Band gap, surface energy and ionisation energy for films that contain magnesium

Here we look at 8 films that contain magnesium. Their band gap, surface energy and ionisation energy were calculated with PBEsol, using Quantum ESPRESSO, and are collected in the table.

```
crystal           crystal structure    film  band gap (eV)  surface energy (J/m²)  ionisation energy (eV)
Mg2ZnSnO4(110)                 I4mm   4.3 Å          2.073                  0.466                    4.83
MgPbSeS(11-20)                  R3m   8.0 Å          1.736                  0.469                    5.08
MgZnTe2(11-20)                  R3m  11.0 Å          1.919                  0.329                    5.46
MgZnO2(11-20)                   R3m   4.9 Å          2.090                  1.248                    5.52
MgZn3HgS5(11-20)                R3m   5.8 Å          2.027                  0.473                    5.88
MgCdSeS(11-20)                 P3m1   8.3 Å          2.292                  0.418                    6.26
MgTa2O6(001)               P4_2/mnm  13.8 Å          2.698                  2.258                    7.44
NaMgF3(001)                    Pnma   5.3 Å          5.654                  0.625                    7.73
```

Crystals with a larger band gap mostly have a higher ionisation energy as well. Not every pair follows this. Although Mg2ZnSnO4(110) has a larger band gap than MgZnTe2(11-20) (2.073 eV against 1.919 eV), its ionisation energy is lower (4.83 eV against 5.46 eV). Of the crystals in the table, 4 contain zinc. Their mean ionisation energy is 5.42 eV, compared with 6.63 eV for all the others. The ionisation energy ranges from 4.83 eV for Mg2ZnSnO4(110) up to 7.73 eV for NaMgF3(001).